### Calculated shear modulus, minimum optical phonon frequency and Poisson's ratio of crystals that contain sulfur

For 17 crystals that contain sulfur, the shear modulus, minimum optical phonon frequency and Poisson's ratio were calculated with Stillinger-Weber using LAMMPS 22 Jul 2025, and the results are given in the table.

| crystal | shear modulus (GPa) | min. optical phonon at Γ (cm⁻¹) | Poisson's ratio |
|---|---|---|---|
| Hg6TeSe4S (P3m1) | 17.71 | 21.5 | 0.3446 |
| Zn5HgTe5S (P3m1) | 21.05 | 26.4 | 0.3386 |
| Hg5Se4S (R3m) | 19.75 | 26.5 | 0.3387 |
| Hg5TeSe3S (Imm2) | 17.76 | 33.7 | 0.3449 |
| ZnHg4S5 (I-4m2) | 21.82 | 35.3 | 0.3625 |
| Hg5Se4S (I-4m2) | 19.72 | 36.0 | 0.3386 |
| Cd6TeSeS4 (P3m1) | 33.97 | 36.6 | 0.2506 |
| Zn5Te4S (R3m) | 26.76 | 36.9 | 0.3290 |
| Zn4HgSe2S3 (Cm) | 27.95 | 38.6 | 0.3385 |
| Zn2HgTe2S (P3m1) | 22.57 | 43.1 | 0.3496 |
| ZnHg2S3 (P3m1) | 27.36 | 47.8 | 0.3496 |
| Hg5Se2S3 (Cm) | 21.85 | 50.8 | 0.3405 |
| Zn5TeSe2S2 (I-4m2) | 30.49 | 54.2 | 0.3388 |
| CdHg2Se2S (Cmc2_1) | 24.61 | 55.0 | 0.3082 |
| Zn2Cd2TeSeS2 (Amm2) | 33.19 | 75.1 | 0.2886 |
| Zn4TeSe2S (Amm2) | 34.15 | 79.1 | 0.3122 |
| CdZnS2 (P-4m2) | 33.39 | 131.6 | 0.3029 |

In most cases, the shear modulus is higher where the minimum optical phonon frequency is higher. Counter to the trend, CdHg2Se2S shows a shear modulus of 24.61 GPa, which is lower than the 33.97 GPa found for Cd6TeSeS4, even though CdHg2Se2S has the higher minimum optical phonon frequency (55.0 cm⁻¹ against 36.6 cm⁻¹). The shear modulus of Hg5Se4S (I-4m2) is 19.72 GPa, that of Cd6TeSeS4 is 33.97 GPa, although their minimum optical phonon frequencies are close, at 36.0 cm⁻¹ and 36.6 cm⁻¹.